In the table below are the mean nearest-neighbour distance, density and formation energy of 14 crystals of three elements. These values were not taken from elsewhere but calculated by us with MACE-MPA-0 in MACE. We list the mean atomic mass only for reference, since it follows from the chemical formula and not from the calculations.

| crystal | mean atomic mass (u) | mean nearest-neighbour distance (Å) | density (g/cm³) | formation energy (eV/atom) |
|---|---|---|---|---|
| Si3Sn2Pb3 (P3m1) | 118 | 2.6719 | 6.25 | 0.33 |
| Ni2PdSn4 (P1) | 100 | 2.6562 | 8.58 | −0.31 |
| Ce2TeO2 (I4/mmm) | 88 | 2.5789 | 6.95 | −2.95 |
| AlAgSe2 (I-42d) | 73 | 2.4922 | 4.79 | −0.63 |
| Al2CoNi (P4/mmm) | 43 | 2.4842 | 6.04 | −0.63 |
| GaInP2 (Pmn2_1) | 62 | 2.4311 | 4.31 | −0.31 |
| V6PtSi (Pm-3) | 66 | 2.4075 | 8.22 | −0.43 |
| Zr3NbO8 (R-3m) | 41 | 2.1984 | 6.11 | −3.21 |
| NdGaO3 (R-3c) | 52 | 2.0669 | 7.35 | −2.78 |
| Lu3Sb5O12 (I-43m) | 66 | 2.0444 | 7.06 | −2.42 |
| HfZnO3 (R32) | 58 | 2.0388 | 8.09 | −2.76 |
| ZrSi4C5 (P3m1) | 26 | 1.9292 | 3.76 | −0.09 |
| Ge3SnO8 (Pmmm) | 39 | 1.9258 | 6.13 | −1.74 |
| W2Si3C5 (P3m1) | 51 | 1.9170 | 7.47 | 0.09 |

We see no clear relation between the formation energy and the mean atomic mass in this table. On average, the formation energy is −2.64 eV/atom among the 6 crystals that contain oxygen, compared with −0.25 eV/atom among the rest of the table. The highest formation energy in the table belongs to Si3Sn2Pb3 (0.33 eV/atom), and the lowest to Zr3NbO8 (−3.21 eV/atom).